## Crystals of space group F-43m: calculated Poisson's ratio, longitudinal speed of sound, density of states near the Fermi level and elastic constant C11

Below are calculated values of the Poisson's ratio, longitudinal speed of sound, density of states near the Fermi level and elastic constant C11 for 8 crystals of space group F-43m. The method is HSE06, and the program is the unnamed code.

| crystal | Poisson's ratio | longitudinal speed of sound (km/s) | DOS within 0.2 eV of the Fermi level (states/eV per atom) | C11 (GPa) |
|---|---|---|---|---|
| NbWMo2 | 0.310 | 5.9 | 0.36 | 493 |
| NbRuMo2 | 0.317 | 6.4 | 0.71 | 458 |
| NbVMo2 | 0.411 | 5.8 | 0.65 | 400 |
| TiNbMo2 | 0.390 | 5.7 | 0.92 | 333 |
| HfTaAl4 | 0.219 | 5.8 | 0.38 | 288 |
| ZrHfAl4 | 0.173 | 6.6 | 0.23 | 271 |
| HfTiAl4 | 0.176 | 6.8 | 0.21 | 271 |
| MnCoRhGe | 0.295 | 5.4 | 0.28 | 226 |

Of all crystals in the table, TiNbMo2 has the highest density of states near the Fermi level, at 0.92 states/eV per atom. The lowest density of states near the Fermi level belongs to HfTiAl4, at 0.21 states/eV per atom. In most cases, a higher Poisson's ratio goes with a higher density of states near the Fermi level. NbWMo2 and HfTaAl4 go against this tendency. The Poisson's ratio of NbWMo2 is higher, 0.310 against 0.219. Yet its density of states near the Fermi level is lower, 0.36 states/eV per atom against 0.38 states/eV per atom.